For 14 crystals with the cubic perovskite structure that contain oxygen, density, lattice parameter a, minimum direct gap and formation energy as calculated with LDA using GPAW.

```
crystal,density (g/cm³),a (Å),minimum direct gap (eV),formation energy (eV/atom)
HfPbO3,10.58,4.0824,2.357,-2.791
HfSnO3,8.49,4.0722,1.717,-2.684
SrHfO3,7.73,4.0707,3.897,-3.678
CaHfO3,6.72,4.0384,3.842,-3.537
HfGeO3,7.58,4.0319,1.858,-2.397
SnPbO3,9.53,4.0233,2.902,-1.677
SrSnO3,6.55,4.0100,2.674,-2.572
CaSnO3,5.49,3.9693,3.251,-2.448
BaTiO3,6.30,3.9462,1.866,-3.479
SrTiO3,5.29,3.8612,2.183,-3.536
SrGeO3,6.43,3.7753,1.115,-2.611
LaAlO3,6.75,3.7469,3.546,-3.697
YAlO3,5.61,3.6479,3.396,-3.607
SrSiO3,5.67,3.6320,3.878,-3.181
```

On the whole, the higher the density, the larger the lattice parameter a. For LaAlO3 the density is higher than for CaSnO3 (6.75 g/cm³, 5.49 g/cm³), but the lattice parameter a is smaller (3.7469 Å, 3.9693 Å).

Crystals that contain hafnium (5 of them) average 4.0591 Å in lattice parameter a, against 3.8458 Å for the others. HfGeO3 4.0319 Å, HfSnO3 4.0722 Å, HfPbO3 4.0824 Å: only one element changes, down a group, and lattice parameter a increases each time. Lattice parameter a ranges from 3.6320 Å for SrSiO3 to 4.0824 Å for HfPbO3. LDA generally yields volumes a little smaller than measured ones, and densities correspondingly a little too high.